The table below lists the minimum direct gap and Poisson's ratio of 18 crystals of space group I-42m, as calculated with PBEsol in Quantum ESPRESSO. The mean atomic mass is not a result of the calculations but follows directly from the chemical formula.

```
crystal     mean atomic mass (u)  minimum direct gap (eV)  Poisson's ratio
Li3VO4                     16.97                    4.170            0.275
Rb3TaO8                    47.11                    3.395            0.303
GaAl3N4                    25.84                    3.294            0.255
Cs3NbO8                    51.64                    3.067            0.327
Li3NbO8                    20.14                    2.485            0.273
Li2ZnSnS4                  40.78                    1.746            0.317
Al3InP4                    39.96                    1.601            0.280
MgZn3Se4                   67.04                    1.527            0.328
Li3BiO4                    36.72                    1.400            0.314
Al4AsP3                    34.47                    1.399            0.272
Mg2GaAgSe4                 67.76                    1.328            0.362
B4AsP3                     26.39                    1.252            0.140
CsKY2Cd2N4                 63.07                    1.124            0.327
HfCu2HgS4                  79.30                    0.783            0.408
AlCd2AgSe4                 84.44                    0.698            0.367
Cu2HgI4                   119.33                    0.558            0.302
Cu2HgSiS4                  60.50                    0.466            0.344
CaCu2SnSe4                 75.22                    0.291            0.421
```

As a rule, those crystals whose Poisson's ratio is higher also have a mean atomic mass that is higher. An exception is Cu2HgSiS4 compared with Cu2HgI4. Its Poisson's ratio is higher: 0.344 versus 0.302. Its mean atomic mass is lower: 60.50 u versus 119.33 u. At the upper end of the range of Poisson's ratios stands CaCu2SnSe4 with 0.421, and at the lower end B4AsP3 with 0.140. Although the Poisson's ratio of Rb3TaO8 (0.303) is close to that of Cu2HgI4 (0.302), the two differ markedly in mean atomic mass, with 47.11 u and 119.33 u.